## Ionisation energy, effective hole mass and effective electron mass of single layers

The table below lists the ionisation energy, effective hole mass and effective electron mass of 12 single layers, all calculated with r2SCAN+rVV10 in VASP.

```
crystal    ionisation energy (eV)  hole mass (mₑ)  electron mass (mₑ)
GeO                         5.971            7.99                0.40
PbI2                        6.613            1.12                0.28
WMoSe2S2                    5.710            0.50                0.43
WMoTe4                      4.983            0.50                0.40
ScInTe3                     5.443            0.24                0.32
GeBi2Te4                    5.363            0.68                0.11
GeBiSbTe4                   5.121            0.46                0.11
SnS2                        7.102            0.46                0.37
InSe                        6.269            4.10                0.20
BN                          6.036            0.65                0.94
NiH2O2                      2.819            1.15                0.71
WTe2                        4.896            0.39                0.30
```

Of all entries, SnS2 has the highest ionisation energy at 7.102 eV, and NiH2O2 has the lowest ionisation energy at 2.819 eV. There is no obvious link between ionisation energy and effective hole mass among these crystals. A similar ionisation energy does not guarantee a similar effective hole mass. For GeO the values are 5.971 eV and 7.99 mₑ, for BN they are 6.036 eV and 0.65 mₑ.